# A table of shear modulus, longitudinal speed of sound and elastic constant C12 for crystals that contain platinum

The table below lists the shear modulus, longitudinal speed of sound and elastic constant C12 of 9 crystals that contain platinum, all calculated with MACE-MPA-0 in MACE 0.3.16.

| crystal | structure | shear modulus (GPa) | longitudinal speed of sound (km/s) | C12 (GPa) |
|---|---|---|---|---|
| Ni3Pt | Cu3Au type | 92.86 | 5.164 | 172.9 |
| PtW3 | Cu3Au type | 92.53 | 4.670 | 256.6 |
| MnFeNiPt | P4/mmm | 90.04 | 5.196 | 111.5 |
| Zr2FePt3 | R-3m | 85.99 | 4.839 | 141.0 |
| Fe2CoPt | P4mm | 77.72 | 5.054 | 98.8 |
| CoCu2Pt | P4mm | 72.27 | 4.598 | 78.5 |
| Zr2ZnPt | P4mm | 38.84 | 4.254 | 105.7 |
| CaZnPt3O8 | R3m | 32.01 | 4.466 | 111.8 |
| LaPtBi | half-Heusler | 31.42 | 3.352 | 56.1 |

Among these crystals, MnFeNiPt has the highest longitudinal speed of sound (5.196 km/s). The lowest value, 3.352 km/s, is found for LaPtBi. Next, compare shear modulus and longitudinal speed of sound. In this table, a higher shear modulus usually goes along with a higher longitudinal speed of sound. Not every pair follows it. Compare PtW3 and Fe2CoPt: the shear modulus of PtW3 is 92.53 GPa, that of Fe2CoPt is 77.72 GPa, but for the longitudinal speed of sound we find 4.670 km/s for PtW3 and 5.054 km/s for Fe2CoPt, so the longitudinal speed of sound of PtW3 is lower. Look at CaZnPt3O8 next to LaPtBi. Both have about the same shear modulus (32.01 GPa against 31.42 GPa), but the longitudinal speed of sound is 4.466 km/s for CaZnPt3O8 and 3.352 km/s for LaPtBi. If we average separately, the 3 crystals that contain iron reach a mean longitudinal speed of sound of 5.030 km/s, and the rest reach 4.417 km/s.